The table below covers 10 crystals of space group Imm2. Its columns give the maximum zone-centre phonon frequency without LO shift and density. None of these values was measured. They come from PBEsol calculations in VASP.

```json
[
  {"crystal": "LiNO2", "max. phonon at Γ, no LO shift (cm⁻¹)": 1358.73, "density (g/cm³)": 2.183},
  {"crystal": "Al3P2N", "max. phonon at Γ, no LO shift (cm⁻¹)": 655.41, "density (g/cm³)": 2.640},
  {"crystal": "SrSi6N8", "max. phonon at Γ, no LO shift (cm⁻¹)": 1088.63, "density (g/cm³)": 3.463},
  {"crystal": "Ga3P2N", "max. phonon at Γ, no LO shift (cm⁻¹)": 577.59, "density (g/cm³)": 4.705},
  {"crystal": "In3P2N", "max. phonon at Γ, no LO shift (cm⁻¹)": 502.88, "density (g/cm³)": 5.382},
  {"crystal": "GaIn2SbAs2", "max. phonon at Γ, no LO shift (cm⁻¹)": 244.59, "density (g/cm³)": 5.589},
  {"crystal": "BaSrBi", "max. phonon at Γ, no LO shift (cm⁻¹)": 109.56, "density (g/cm³)": 5.896},
  {"crystal": "MgCdHg3Te5", "max. phonon at Γ, no LO shift (cm⁻¹)": 258.93, "density (g/cm³)": 6.665},
  {"crystal": "AlNiCu", "max. phonon at Γ, no LO shift (cm⁻¹)": 312.78, "density (g/cm³)": 7.044},
  {"crystal": "BeHg2Te2S", "max. phonon at Γ, no LO shift (cm⁻¹)": 432.22, "density (g/cm³)": 7.196}
]
```

In most cases a higher density goes with a lower maximum zone-centre phonon frequency without LO shift. The tendency does not always hold. For BeHg2Te2S the density is 7.196 g/cm³, for GaIn2SbAs2 it is 5.589 g/cm³. The maximum zone-centre phonon frequency without LO shift of BeHg2Te2S is 432.22 cm⁻¹, which is higher than the 244.59 cm⁻¹ of GaIn2SbAs2. The mean maximum zone-centre phonon frequency without LO shift is 836.65 cm⁻¹ for the 5 crystals that contain nitrogen. It is 271.62 cm⁻¹ for all the others.